Each of the 10 films that contain sodium in the table has been treated with PET-OMat-S in UPET, and the surface energy and mean nearest-neighbour distance given there are the results of these calculations.

| crystal | crystal structure | film | surface energy (J/m²) | mean nearest-neighbour distance (Å) |
|---|---|---|---|---|
| NaAgBrCl(11-20) | R3m | 4.1 Å | 0.111 | 2.5100 |
| NaFeF3(110) | Cmcm | 9.0 Å | 0.590 | 2.0695 |
| NaCoF4(010) | Cmmm | 14.2 Å | 0.160 | 1.9704 |
| Na3I2Br(11-20) | P-6m2 | 6.5 Å | 0.169 | 2.9868 |
| Na6ZnSn2(010) | C2/m | 5.5 Å | 0.254 | 2.8922 |
| Na5BrCl4(11-20) | R-3m | 8.0 Å | 0.287 | 2.7436 |
| NaLiCl2O8(010) | Amm2 | 10.2 Å | 0.104 | 1.5789 |
| Na2Te(110) | antifluorite | 7.8 Å | 0.264 | 3.1012 |
| Na2CuO2(010) | Immm | 9.1 Å | 0.536 | 2.0897 |
| NaSnP(11-20) | P6_3mc | 3.9 Å | 0.434 | 2.5861 |

The largest mean nearest-neighbour distance in the table, 3.1012 Å, belongs to Na2Te(110), whereas NaLiCl2O8(010) has the smallest, 1.5789 Å. The surface energy gives little indication of the mean nearest-neighbour distance here.